## Calculated lattice thermal conductivity at 300 K, elastic constant C12, birefringence and mean nearest-neighbour distance of crystals that contain nitrogen

For 6 crystals that contain nitrogen, the lattice thermal conductivity at 300 K, elastic constant C12, birefringence and mean nearest-neighbour distance were calculated in VASP 6.6.1 at the PBEsol level and are listed in the table.

```
crystal               lattice thermal conductivity at 300 K (W/(m K))  C12 (GPa)  birefringence, extraordinary less ordinary index  mean nearest-neighbour distance (Å)
Si3N4 (I-43d)                                                     187      204.4                                             0.000                                 1.75
AlBN2 (P3m1)                                                       31      162.2                                             0.004                                 1.64
MgAl2GeN4 (I-4)                                                    82      146.6                                            −0.013                                 1.91
ScInN2 (I-42d)                                                     32      122.6                                             0.012                                 2.11
ScAl2N3 (I-4m2)                                                    90       57.4                                             0.033                                 1.94
LiZnN (half-Heusler)                                               15       43.5                                             0.000                                 2.10
```

Across the table the elastic constant C12 ranges from 43.5 GPa for LiZnN to 204.4 GPa for Si3N4. The elastic constant C12 and the mean nearest-neighbour distance tend to move in opposite directions: where the elastic constant C12 is higher, the mean nearest-neighbour distance is usually smaller. The tendency does not hold for Si3N4 and AlBN2. With an elastic constant C12 of 204.4 GPa against 162.2 GPa, Si3N4 still has a mean nearest-neighbour distance of 1.75 Å, which is larger than the 1.64 Å of AlBN2.